# Computed electron affinity and band gap of selected films that contain sulfur

For 17 films that contain sulfur, the electron affinity and band gap were computed with r2SCAN+rVV10, using VASP 6.6.1. The results are given in the table. We took the structures as relaxed with PBEsol and did not relax them again.

| crystal | crystal structure | film | electron affinity (eV) | band gap (eV) |
|---|---|---|---|---|
| RbSO2F(001) | P2_1/m | 13.6 Å | 2.094 | 4.467 |
| K3Ca3C3S2O7F3(11-20) | – | 8 Å, S at the surface | 1.891 | 3.910 |
| MgZn2S3(11-20) | R3m | 7.7 Å | 3.103 | 3.403 |
| GaAgSeS(010) | Cc | 4.1 Å | 3.636 | 2.696 |
| MgZn4S5(100) | I-4 | 8.6 Å | 4.122 | 2.133 |
| KBiS2(11-20) | R-3m | 12.3 Å | 2.503 | 2.121 |
| BaHfS3(11-20) | P3m1 | 8.9 Å | 2.390 | 2.050 |
| BaSrSn2S4(010) | – | 12 Å, Sr at the surface | 2.149 | 2.046 |
| Sc2S3(010) | C2/m | 10.9 Å | 4.067 | 1.740 |
| CdHgS2(11-20) | P3m1 | 8.3 Å | 4.455 | 1.690 |
| SnPbTeS(11-20) | R3m | 4.3 Å | 3.415 | 1.421 |
| Ge3TeSeS(010) | Cm | 7.9 Å | 4.073 | 0.898 |
| Pb4Se3S(110) | P4/mmm | 15.1 Å | 3.645 | 0.869 |
| Pb4TeSe2S(100) | I4/mmm | 9.2 Å | 3.697 | 0.561 |
| Cd2SeS(110) | P4/mmm | 11.1 Å | 4.890 | 0.474 |
| Cu2SnS3(010) | Cc | 11.4 Å | 4.810 | 0.275 |
| ReMoTe2S2(110) | Imm2 | 10.0 Å | 4.572 | 0.203 |

The electron affinity ranges from 1.891 eV for K3Ca3C3S2O7F3(11-20) to 4.890 eV for Cd2SeS(110). Crystals with a larger band gap mostly have a smaller electron affinity, though this is a tendency and not a strict rule. Compare MgZn4S5(100) with SnPbTeS(11-20). Although MgZn4S5(100) has the larger band gap (2.133 eV versus 1.421 eV), its electron affinity of 4.122 eV is larger than the 3.415 eV of SnPbTeS(11-20). With band gaps of 2.133 eV and 2.121 eV, MgZn4S5(100) and KBiS2(11-20) are hardly different in this respect. Their electron affinities, 4.122 eV and 2.503 eV, are clearly apart.